The formation energy and maximum atomic spin moment given here for 6 crystals of three elements were obtained by calculation, using PBE+D3(BJ) as implemented in VASP. The mean atomic mass in the table is not a result of the calculations. It follows directly from the chemical formula.

| crystal | structure | formation energy (eV/atom) | mean atomic mass (u) | max. spin moment of an atom (μB) |
|---|---|---|---|---|
| CrGeTe3 | R-3 | -0.17 | 101.49 | 3.0 |
| VClO | Pmmn | -1.82 | 34.13 | 1.9 |
| ScVBr6 | P-31m | -1.48 | 71.92 | 1.8 |
| VSn2Se6 | P-3m1 | -0.40 | 84.69 | 1.4 |
| OsI2Br2 | Cmmm | -0.30 | 120.77 | 0.4 |
| Zn3Cu5O8 | P4mm | -0.62 | 40.12 | 0.1 |

In most cases, a crystal whose mean atomic mass is higher also has a formation energy that is higher, although there are exceptions. Compare ScVBr6 with Zn3Cu5O8. Although ScVBr6 has the higher mean atomic mass (71.92 u, against 40.12 u for Zn3Cu5O8), its formation energy of -1.48 eV/atom is lower than the -0.62 eV/atom of Zn3Cu5O8. Of all crystals in the table, CrGeTe3 has the highest formation energy (-0.17 eV/atom) and VClO the lowest (-1.82 eV/atom). If the table is split into the 3 crystals that contain vanadium and the rest, the mean formation energy is -1.23 eV/atom for the first group and -0.36 eV/atom for the second.